# Calculated outward shift of the neighbours, gap between filled and empty levels and maximum shift of a host atom of point defects in crystals that contain sulfur

Using PBE+D3(BJ) as implemented in GPAW 26.7.0, the outward shift of the neighbours, gap between filled and empty levels and maximum shift of a host atom were calculated for 9 point defects in crystals that contain sulfur. The results are shown below.

| crystal | crystal structure | defect | mean outward shift of neighbours (Å) | gap between filled and empty levels (eV) | max. shift of a host atom (Å) |
|---|---|---|---|---|---|
| W2Se3S | Pmn2_1 | S-on-W antisite (next to 6 Se), cell of 24 atoms | 0.15 | 0.000 | 0.552 |
| GaInS2 | P-3m1 | S-on-Ga antisite, +0.75% biaxial strain in the (0001) plane, cell of 32 atoms | 0.14 | 0.000 | 0.652 |
| Ga2SeS | P-6m2 | Se-on-S antisite, cell of 72 atoms | 0.04 | 1.005 | 0.041 |
| Ga3InSe2S2 | P3m1 | S-on-Se antisite (site 2 of 2), cell of 32 atoms | -0.03 | 0.922 | 0.033 |
| MoTeS | P-3m1 | Te vacancy, −0.8% biaxial strain in the (0001) plane, cell of 23 atoms | -0.06 | 0.000 | 0.085 |
| WMoTe2S2 | P3m1 | Mo vacancy, cell of 23 atoms | -0.06 | 0.000 | 0.151 |
| W4Se5S3 | P3m1 | W vacancy (site 1 of 4), cell of 35 atoms | -0.08 | 0.000 | 0.084 |
| W4Te3S5 | Pm | Te vacancy (site 1 of 3), cell of 23 atoms | -0.13 | 0.154 | 0.165 |
| GeS2 | P4_2/nmc | Ge vacancy, cell of 23 atoms | -0.31 | 0.023 | 1.712 |

Looking down the outward shift of the neighbours column, the largest value belongs to the S-on-W antisite in W2Se3S (0.15 Å) and the smallest to the Ge vacancy in GeS2 (-0.31 Å). Comparing the gap between filled and empty levels and the outward shift of the neighbours column, we find no clear trend between them. If we separate the 3 crystals that contain gallium from the rest, the mean outward shift of the neighbours is 0.05 Å for the first group and -0.08 Å for the second.